We calculated the Young's modulus and elastic constant C44 of 9 crystals that contain lutetium with SevenNet-0+D3(BJ), using SevenNet. The results are shown in the table below. The column with the mean atomic mass is different from the others, because it depends only on the formula and not on any calculation.

| crystal | Young's modulus (GPa) | C44 (GPa) | mean atomic mass (u) |
|---|---|---|---|
| LuGa2InO6 (P-3m1) | 181 | 87.8 | 52.5 |
| Lu2AlGaO6 (R3) | 212 | 79.7 | 54.3 |
| LaLuY2O6 (P3m1) | 104 | 70.2 | 58.8 |
| Lu2AsPO8 (I-4m2) | 166 | 65.1 | 48.7 |
| LuIn3O6 (R3) | 150 | 57.6 | 61.5 |
| LuScO3 (R-3c) | 116 | 49.4 | 53.6 |
| La2LuAlO6 (R-3) | 151 | 46.8 | 57.6 |
| LuTlAsCl (R3m) | 37 | 12.0 | 122.4 |
| Lu4P2O3 (P-6m2) | 76 | 11.6 | 90.0 |

Comparing any two crystals in the table, the one with the higher Young's modulus will usually have the higher elastic constant C44 too. This is a general pattern rather than a rule without exceptions. We can see an exception when we compare La2LuAlO6 with LaLuY2O6. La2LuAlO6 has the higher Young's modulus (151 GPa against 104 GPa), and yet its elastic constant C44 of 46.8 GPa is lower than the 70.2 GPa of LaLuY2O6. The elastic constant C44 spans a range from 11.6 GPa for Lu4P2O3 up to 87.8 GPa for LuGa2InO6. These are the lowest and highest values in the table.